This table contains 9 films that contain sulfur and their electron affinity, ionisation energy and band gap, each calculated with LDA in VASP. Prior to these calculations, the structures were relaxed with PBEsol.

| crystal | crystal structure | film | electron affinity (eV) | ionisation energy (eV) | band gap (eV) |
|---|---|---|---|---|---|
| SiS2(110) | I-42d | 11.7 Å | 4.5 | 6.885 | 2.360 |
| ThS2(001) | Pnma | 8.6 Å | 4.1 | 6.884 | 2.796 |
| AlPS4(100) | I-4 | 11.1 Å | 4.8 | 6.612 | 1.846 |
| Zn3SeS2(100) | Imm2 | 7.7 Å | 3.9 | 6.120 | 2.182 |
| PtSnS4(110) | Imma | 7.6 Å | 5.5 | 5.994 | 0.474 |
| Na4SnS4(001) | P-42_1c | 3.5 Å | 3.7 | 5.835 | 2.121 |
| Hg2TeS(11-20) | P3m1 | 8.8 Å | 4.7 | 5.507 | 0.788 |
| Ge3TeSeS(010) | Cm | 4.0 Å | 4.2 | 5.092 | 0.909 |
| Al2CS(11-20) | R3m | 6.9 Å | 4.0 | 5.085 | 1.072 |

The ionisation energy is mostly higher where the band gap is larger, though not in every case. The tendency does not hold for Al2CS(11-20) and PtSnS4(110). Although Al2CS(11-20) has the larger band gap, 1.072 eV compared with 0.474 eV, its ionisation energy of 5.085 eV is lower than the 5.994 eV of PtSnS4(110).